Each row holds one of 11 films that contain tin, together with its minimum direct gap, electron affinity and ionisation energy. The values come from r2SCAN calculations run in GPAW 26.7.0.

| crystal | crystal structure | film | minimum direct gap (eV) | electron affinity (eV) | ionisation energy (eV) |
|---|---|---|---|---|---|
| SnO2(0001) | P3_221 | 8.3 Å | 2.41 | 5.35 | 7.690 |
| HfSnS4(110) | Imma | 7.8 Å | 1.23 | 5.24 | 6.424 |
| SnS2(110) | I-42d | 11.7 Å | 1.93 | 4.85 | 6.779 |
| Sn3N4(0001) | P6_3/m | 3.4 Å | 1.68 | 4.73 | 6.282 |
| Rb2SnBr6(111) | Fm-3m | 12.3 Å | 1.93 | 4.72 | 6.647 |
| Cs2SnBr6(111) | Fm-3m | 12.5 Å | 2.05 | 4.52 | 6.567 |
| Zn2SnO4(010) | Pbam | 14.6 Å | 1.96 | 4.41 | 6.374 |
| Rb2SnCl6(111) | Fm-3m | 17.5 Å | 3.18 | 4.03 | 7.213 |
| SiSn(0001) | P-6m2 | 13.9 Å, H-capped | 0.55 | 3.94 | 4.491 |
| Si3Sn(001) | Cmcm | 8.0 Å, H-capped | 1.40 | 3.42 | 4.818 |
| KSnAs(10-10) | P6_3mc | 7.1 Å | 0.75 | 2.73 | 3.216 |

The largest electron affinity in the table belongs to SnO2(0001), at 5.35 eV, and the smallest to KSnAs(10-10), at 2.73 eV. As a tendency, ionisation energy and electron affinity rise together. Entries with a higher ionisation energy generally show a larger electron affinity. Against this tendency, Rb2SnCl6(111) has a higher ionisation energy than HfSnS4(110) (7.213 eV against 6.424 eV) but a smaller electron affinity (4.03 eV against 5.24 eV).